**Elastic constant C12, elastic constant C11, elastic constant C44 and mean nearest-neighbour distance computed for crystals of space group F-43m**

The elastic constant C12, elastic constant C11, elastic constant C44 and mean nearest-neighbour distance given below for 9 crystals of space group F-43m come from calculations with MACE-MPA-0 in MACE.

| crystal | C12 (GPa) | C11 (GPa) | C44 (GPa) | mean nearest-neighbour distance (Å) |
|---|---|---|---|---|
| CsKSnCl6 | 5 | 12.8 | 5 | 2.7486 |
| LiGaAgPt | 97 | 99.6 | 37 | 2.7219 |
| InCoNiCu | 147 | 133.2 | 63 | 2.5984 |
| TaAlCuPt | 210 | 197.8 | 79 | 2.6898 |
| BaSrHfVO6 | 166 | 162.8 | 82 | 2.1690 |
| MgGa4CdO8 | 132 | 200.5 | 92 | 2.0268 |
| BaSnSO6 | 70 | 219.0 | 97 | 1.8783 |
| TiNbRh4 | 177 | 284.6 | 101 | 2.6857 |
| AlFeNiRu | 173 | 243.5 | 115 | 2.5539 |

There is a general tendency for the elastic constant C44 to be lower where the mean nearest-neighbour distance is larger. TiNbRh4 and BaSrHfVO6 go against this tendency: with a mean nearest-neighbour distance of 2.6857 Å, TiNbRh4 exceeds BaSrHfVO6 (2.1690 Å) in this respect, yet its elastic constant C44, 101 GPa, is higher than that of BaSrHfVO6, 82 GPa. A further case is AlFeNiRu compared with MgGa4CdO8: the mean nearest-neighbour distance of AlFeNiRu is larger (2.5539 Å against 2.0268 Å), and still its elastic constant C44 of 115 GPa is higher than the 92 GPa found for MgGa4CdO8.